# Calculated minimum direct gap, density and volume per atom of crystals that contain nitrogen

This table contains the minimum direct gap, density and volume per atom of 12 crystals that contain nitrogen. All values were obtained from calculations with r2SCAN in the unnamed code.

| crystal | structure | minimum direct gap (eV) | density (g/cm³) | volume per atom (Å³) |
|---|---|---|---|---|
| AlB2N3 | R3 | 5.82 | 3.395 | 7.4 |
| HC2N3 | Cmc2_1 | 5.37 | 3.224 | 5.8 |
| Li2HN | R3m | 3.23 | 1.461 | 8.2 |
| HfSi2N4 | Cc | 2.54 | 6.457 | 10.7 |
| Al3Si5N9O | Pbcm | 2.25 | 3.273 | 10.2 |
| HfCdN2 | I4_1/amd | 2.06 | 10.410 | 12.7 |
| Sc2GaInN4 | P3m1 | 1.75 | 4.930 | 13.9 |
| Ga6AsN5 | P31m | 1.44 | 6.062 | 12.9 |
| Na3V6N11 | P4bm | 1.37 | 3.160 | 13.9 |
| GaInB2N4 | P3m1 | 1.32 | 5.726 | 9.5 |
| AlGaInN3 | P3m1 | 1.22 | 5.659 | 12.4 |
| ScIn3N4 | R3m | 0.71 | 6.045 | 15.3 |

- Among these crystals, the minimum direct gap is largest for AlB2N3 (5.82 eV) and smallest for ScIn3N4 (0.71 eV).
- The minimum direct gap and the volume per atom tend to move in opposite directions: crystals with a larger minimum direct gap mostly show a smaller volume per atom.
- The tendency does not hold for HfCdN2 and GaInB2N4. The minimum direct gap is 2.06 eV for HfCdN2 and 1.32 eV for GaInB2N4, but the volume per atom of HfCdN2, 12.7 Å³, is larger than the 9.5 Å³ of GaInB2N4.
- Another case of this kind concerns Sc2GaInN4 and AlGaInN3. Of the two, Sc2GaInN4 has the larger minimum direct gap, 1.75 eV as opposed to 1.22 eV, whereas its volume per atom is larger: 13.9 Å³ against 12.4 Å³ for AlGaInN3.
- The 4 crystals that contain indium have a mean minimum direct gap of 1.25 eV, against 3.01 eV for the remaining crystals.